Electron affinity, surface energy, band gap and ionisation energy of films that contain iodine

The table lists the electron affinity, surface energy, band gap and ionisation energy of 10 films that contain iodine, calculated with PBEsol in VASP.

| crystal | crystal structure | film | electron affinity (eV) | surface energy (J/m²) | band gap (eV) | ionisation energy (eV) |
|---|---|---|---|---|---|---|
| CaHgI2F2(11-20) | R-3m | 5.9 Å | 3.97 | 0.155 | 2.17 | 6.14 |
| Cs2SnI6(111) | Fm-3m | 13.3 Å | 5.36 | 0.060 | 0.25 | 5.62 |
| BaIF(100) | P4/nmm | 6.9 Å | 1.57 | 0.391 | 3.26 | 4.82 |
| Li2HIO(001) | Pnma | 6.5 Å | 2.00 | 0.206 | 4.01 | 6.01 |
| CuI(110) | zinc blende | 14.7 Å | 3.22 | 0.159 | 1.46 | 4.68 |
| PbI2(001) | rutile | 7.1 Å | 4.07 | 0.216 | 1.61 | 5.67 |
| CaI2(001) | Pnnm | 13.7 Å | 2.51 | 0.278 | 3.58 | 6.09 |
| KSr2AsI2(11-20) | P-6m2 | 6.7 Å | 2.43 | 0.441 | 0.22 | 2.66 |
| CsRbSiI5Br(010) | Imm2 | 7.9 Å | 4.96 | 0.082 | 0.68 | 5.64 |
| Cd2PI(11-20) | P3m1 | 6.5 Å | 3.87 | 0.281 | 1.54 | 5.41 |

As a rule, a larger electron affinity goes with a lower surface energy, though the pattern is not strict. Cd2PI(11-20) and Li2HIO(001) go against this tendency. The electron affinity of Cd2PI(11-20) is larger (3.87 eV against 2.00 eV), while its surface energy is higher: 0.281 J/m² against 0.206 J/m². Likewise, the surface energy of PbI2(001) is higher than that of CuI(110) (0.216 J/m² and 0.159 J/m²), even though PbI2(001) has a larger electron affinity (4.07 eV and 3.22 eV). Of the crystals in the table, KSr2AsI2(11-20) has the highest surface energy at 0.441 J/m², and Cs2SnI6(111) has the lowest, at 0.060 J/m².